This table holds the density of states near the Fermi level, minimum optical phonon frequency, Fermi velocity and maximum zone-centre phonon frequency without LO shift of 9 crystals of space group P4/mmm, calculated with AM05 in VASP.

| crystal | DOS within 0.2 eV of the Fermi level (states/eV per atom) | min. optical phonon at Γ (cm⁻¹) | mean Fermi velocity (×10⁵ m/s) | max. phonon at Γ, no LO shift (cm⁻¹) |
|---|---|---|---|---|
| AlCu2W | 0.25 | 134 | 6.9 | 310 |
| In2Pd | 0.38 | 69 | 9.8 | 175 |
| Ga2NiPt | 0.46 | 74 | 6.4 | 227 |
| TaNb | 1.15 | 120 | 5.6 | 193 |
| ScTa | 1.19 | 36 | 3.4 | 140 |
| Ga2PdPt | 0.35 | 58 | 8.3 | 201 |
| CuAu | 0.27 | 144 | 9.7 | 204 |
| HfTa | 1.34 | 67 | 4.5 | 99 |
| MgIn | 0.39 | 141 | 12.6 | 202 |

Sorting by maximum zone-centre phonon frequency without LO shift roughly reverses the order by density of states near the Fermi level, since higher maximum zone-centre phonon frequencies without LO shift tend to come with lower densities of states near the Fermi level. Ga2NiPt and Ga2PdPt go against this. Ga2NiPt has the higher maximum zone-centre phonon frequency without LO shift of the two, 227 cm⁻¹ compared with 201 cm⁻¹, but its density of states near the Fermi level, 0.46 states/eV per atom, is higher than the 0.35 states/eV per atom of Ga2PdPt. Taking only the 3 crystals that contain tantalum, I get a mean maximum zone-centre phonon frequency without LO shift of 144 cm⁻¹, against 220 cm⁻¹ for all other entries. The maximum zone-centre phonon frequency without LO shift ranges from 99 cm⁻¹ for HfTa to 310 cm⁻¹ for AlCu2W.